Results for crystals with the rock-salt structure: volume per atom, shear modulus and bulk modulus

The table below lists volume per atom, shear modulus and bulk modulus for 10 crystals with the rock-salt structure. All values were calculated at the PBE level with VASP.

| crystal | volume per atom (Å³) | shear modulus (GPa) | bulk modulus (GPa) |
|---|---|---|---|
| AsSe | 21.87 | 16.6 | 71.2 |
| LuN | 13.42 | 145.5 | 180.1 |
| HgS | 21.69 | 15.7 | 66.8 |
| BiSb | 32.71 | 26.7 | 51.4 |
| CrTe | 23.42 | 29.6 | 60.0 |
| ScSe | 20.58 | 38.8 | 82.3 |
| LiH | 7.99 | 43.1 | 36.5 |
| VB | 9.82 | 142.3 | 232.7 |
| GeS | 20.02 | 48.6 | 64.6 |
| LiF | 8.36 | 48.3 | 69.0 |

The largest volume per atom in the table belongs to BiSb (32.71 Å³), the smallest to LiH (7.99 Å³). There is a tendency for the volume per atom to be smaller in crystals whose shear modulus is higher, with some exceptions. A counterexample is LuN against LiH: its shear modulus is higher (145.5 GPa against 43.1 GPa), but its volume per atom of 13.42 Å³ is larger than the 7.99 Å³ of LiH. GeS (shear modulus 48.6 GPa) and LiF (shear modulus 48.3 GPa) are nearly matched in shear modulus. Their volumes per atom, 20.02 Å³ and 8.36 Å³, are not.